The following table holds density and volume per atom of 9 crystals of space group P6_3mc, as computed with MACE-MPA-0 in MACE 0.3.16.

```
crystal  density (g/cm³)  volume per atom (Å³)
ZnTe                5.36                29.875
ZnO                 5.44                12.423
Na6MgO4             2.47                13.804
LiFeO2              3.99                 9.861
KMgSb               2.51                40.868
ZnS                 4.00                20.236
ZnSe                5.04                23.778
MoSn                8.11                21.978
ScTaSbP             7.99                19.678
```

The volume per atom and the density vary here without any clear connection. Mean atomic mass over volume per atom gives the density. In units of u and Å³, the quotient needs a factor of 1.6605 to give g/cm³.